Crystals of space group P4_2/mnm: computed density, mean nearest-neighbour distance and formation energy

The table lists density, mean nearest-neighbour distance and formation energy for 11 crystals of space group P4_2/mnm, calculated at the PBE level with VASP. Values of mean atomic mass come from the chemical formula rather than from the calculations.

| crystal | mean atomic mass (u) | density (g/cm³) | mean nearest-neighbour distance (Å) | formation energy (eV/atom) |
|---|---|---|---|---|
| SrLi4B2O6 | 17.9 | 2.7 | 1.66 | -2.454 |
| CuH2 | 21.9 | 4.2 | 1.65 | 0.278 |
| ZnSe | 72.2 | 4.8 | 2.46 | -0.665 |
| CrO2 | 28.0 | 4.8 | 1.91 | -1.921 |
| Rb3PtO2 | 80.6 | 5.1 | 2.41 | -0.927 |
| MoO2 | 42.6 | 6.1 | 2.01 | -1.779 |
| Ni2TeO6 | 37.9 | 6.1 | 1.94 | -0.826 |
| Ga3Co | 67.0 | 7.0 | 2.38 | -0.262 |
| CoSn3 | 103.8 | 7.6 | 2.65 | 0.136 |
| In3Co | 100.8 | 7.9 | 2.63 | -0.025 |
| WO2 | 71.9 | 10.6 | 1.98 | -1.854 |

The density tends to follow the mean atomic mass: a higher mean atomic mass usually comes with a higher density. ZnSe and MoO2 go against this tendency: ZnSe has the higher mean atomic mass (72.2 u against 42.6 u), yet its density is lower (4.8 g/cm³ against 6.1 g/cm³). Despite heavier atoms, ZnSe has the lower density. The reason is the volume per atom: 24.9 Å³ for ZnSe against 11.6 Å³ for MoO2. Density is the mean atomic mass divided by that volume. The same deviation occurs for Rb3PtO2 and Ga3Co. With a mean atomic mass of 80.6 u against 67.0 u, Rb3PtO2 has the higher mean atomic mass, while its density (5.1 g/cm³) is lower than that of Ga3Co (7.0 g/cm³). Rb3PtO2 is less dense than Ga3Co although its atoms are heavier. They take up more room, with a volume per atom of 26.5 Å³ against 15.9 Å³, and since density is mean atomic mass divided by volume per atom, this accounts for the difference. Going down the group in CrO2 4.8 g/cm³, MoO2 6.1 g/cm³, WO2 10.6 g/cm³, the density grows at every step. Measured volumes are usually slightly smaller than those from PBE, so the calculated densities come out slightly low.